Computed minimum direct gap and maximum zone-centre phonon frequency without LO shift of crystals of space group R-3c

This memo reports minimum direct gap and maximum zone-centre phonon frequency without LO shift for 7 crystals of space group R-3c. All values come from rev-vdW-DF2 calculations in VASP 6.6.1.

| crystal | minimum direct gap (eV) | max. phonon at Γ, no LO shift (cm⁻¹) |
|---|---|---|
| B2Se3 | 0.9 | 740.66 |
| B2S3 | 1.2 | 850.95 |
| B2O3 | 5.0 | 1261.45 |
| ScB2N3 | 1.2 | 1174.42 |
| B2Te3 | 0.4 | 653.98 |
| AlB2N3 | 2.9 | 1180.90 |
| InB2N3 | 2.2 | 1127.31 |

The minimum direct gap ranges from 0.4 eV for B2Te3 up to 5.0 eV for B2O3. The maximum zone-centre phonon frequency without LO shift and the minimum direct gap mostly increase together across the table. One exception is ScB2N3 compared with InB2N3. Its maximum zone-centre phonon frequency without LO shift is higher (1174.42 cm⁻¹ against 1127.31 cm⁻¹), while its minimum direct gap is smaller (1.2 eV against 2.2 eV).